Crystals that contain lithium and their band gap and effective electron mass

We calculated band gap and effective electron mass for 8 crystals that contain lithium with PBEsol, using GPAW 26.7.0, and put the results in the table below. The atomic positions and cells were relaxed with PBE first. Just to be clear, the mean atomic mass comes from the formula, not from the calculations. These calculations don't show which of the crystals can be made. A few of them are known only on paper.

```
crystal            mean atomic mass (u)  band gap (eV)  electron mass (mₑ)
LiPb2IO6 (Fm-3m)                  64.42          2.198                0.85
Li2AgBr3 (C2/m)                   60.24          2.402                0.31
Ca2Li2SbAs (P4mm)                 48.45          0.800                0.58
LiZrTiBiO6 (Cm)                   45.10          2.981                2.33
Li2NbBiO6 (R-3)                   41.18          1.291                0.73
CsLi3O2 (P-3m1)                   30.95          1.966                0.48
LiVS3 (R3c)                       30.81          0.362                1.22
LiMgP (Pnma)                      20.74          0.513                0.31
```

Of all the crystals listed, LiZrTiBiO6 comes out with the largest band gap, 2.981 eV, while LiVS3 has the smallest, 0.362 eV. Roughly speaking, crystals with a larger band gap tend to have a higher mean atomic mass too. LiZrTiBiO6 and LiPb2IO6 don't follow the trend. The band gap of LiZrTiBiO6 is 2.981 eV, that of LiPb2IO6 2.198 eV, yet LiZrTiBiO6 has the lower mean atomic mass: 45.10 u against 64.42 u. Averaged over the 4 crystals that contain oxygen, band gap comes to 2.109 eV. For all the others it's 1.019 eV.